Mean nearest-neighbour distance and band gap of films that contain cadmium

Using PBEsol in Quantum ESPRESSO 7.5, we calculated the mean nearest-neighbour distance and band gap of 11 films that contain cadmium, and the results are listed below.

```
crystal           crystal structure                    film  mean nearest-neighbour distance (Å)  band gap (eV)
CdF2(111)                  fluorite                   6.2 Å                                 2.34          3.206
ZnCd2Te3(110)                Cmc2_1                   8.8 Å                                 2.66          1.730
MgCd4Te3Se2(100)              I-4m2                   6.7 Å                                 2.67          1.341
ZnCdO2(11-20)                   R3m                   6.7 Å                                 1.96          0.885
CaCd2P2(11-20)                P-3m1                   6.4 Å                                 2.64          0.444
Zn2CdO3(110)                 I4/mmm                   4.5 Å                                 2.11          0.418
CdO(001)                  rock salt                   7.1 Å                                 2.34          0.000
In2Cd3Au5(11-20)                  –  8 Å, In at the surface                                 2.80          0.000
CdSnS2(110)                  P4/mmm                  11.1 Å                                 2.65          0.000
Cd2NF(11-20)                   R-3m                   6.9 Å                                 2.25          0.000
CdAg3(100)                     Pnnm                   5.0 Å                                 2.84          0.000
```

Knowing the mean nearest-neighbour distance of a crystal in this set tells you little about its band gap. The mean nearest-neighbour distance of ZnCd2Te3(110) is 2.66 Å, almost the same as the 2.65 Å of CdSnS2(110). Their band gap values are clearly apart, though, at 1.730 eV and 0.000 eV. For mean nearest-neighbour distance, the extremes are CdAg3(100) (2.84 Å), with the largest value, and ZnCdO2(11-20) (1.96 Å), with the smallest value.